Point defects in crystals that contain gallium: calculated maximum shift of a host atom and maximum gap near the Fermi level

The table below lists the maximum shift of a host atom and maximum gap near the Fermi level of 18 point defects in crystals that contain gallium, calculated with PBE in the unnamed plane-wave code.

| crystal | crystal structure | defect | max. shift of a host atom (Å) | max. gap near the Fermi level (eV) |
|---|---|---|---|---|
| Ca4LiGaAs4 | Cm | Ca vacancy (6-fold site), cell of 29 atoms | 0.33 | 0.2 |
| GaCuTe2 | I-42d | Te interstitial, cell of 33 atoms | 1.38 | 0.3 |
| Al2Ga3SbAs4 | Imm2 | Ga-on-Al antisite (next to 2 As and 2 Sb), cell of 30 atoms | 0.01 | 0.3 |
| AlGa5As6 | R3 | Ga-on-Al antisite, cell of 48 atoms | 0.01 | 0.3 |
| Ga3As2P | I-4m2 | As-on-P antisite, cell of 30 atoms | 0.07 | 0.6 |
| ScGa2N3 | P6_3mc | Ga vacancy (site 1 of 2), cell of 47 atoms | 0.24 | 0.7 |
| GaAlP2 | P-4m2 | P vacancy, cell of 31 atoms | 0.25 | 1.0 |
| ScGaO3 | Cm | Cu interstitial, cell of 31 atoms | 0.65 | 1.1 |
| Al5GaN6 | Cm | Ga interstitial, cell of 37 atoms | 0.82 | 1.2 |
| Al2GaIn3P6 | P-4m2 | In-on-Al antisite, cell of 24 atoms | 0.15 | 1.2 |
| InGaZnO4 | R3m | O vacancy (next to 3 Ga), cell of 27 atoms | 0.10 | 1.3 |
| AlGa3P4 | P-4m2 | F interstitial, cell of 33 atoms | 0.27 | 1.6 |
| LuGaIn2O6 | R3 | Lu interstitial, cell of 41 atoms | 0.72 | 1.7 |
| Y2Al2GaInN6 | P1 | N vacancy (site 1 of 6), cell of 35 atoms | 0.42 | 1.8 |
| AlGa2N3 | Cm | Cu interstitial, cell of 37 atoms | 0.16 | 2.0 |
| GaBO3 | R-3c | B vacancy, cell of 39 atoms | 0.07 | 2.8 |
| AlGaO3 | R32 | Ga-on-Al antisite, cell of 40 atoms | 0.07 | 3.7 |
| LuAl2GaO6 | R3 | Al-on-Ga antisite, cell of 40 atoms | 0.08 | 4.1 |

No clear relation between maximum shift of a host atom and maximum gap near the Fermi level shows up in this table.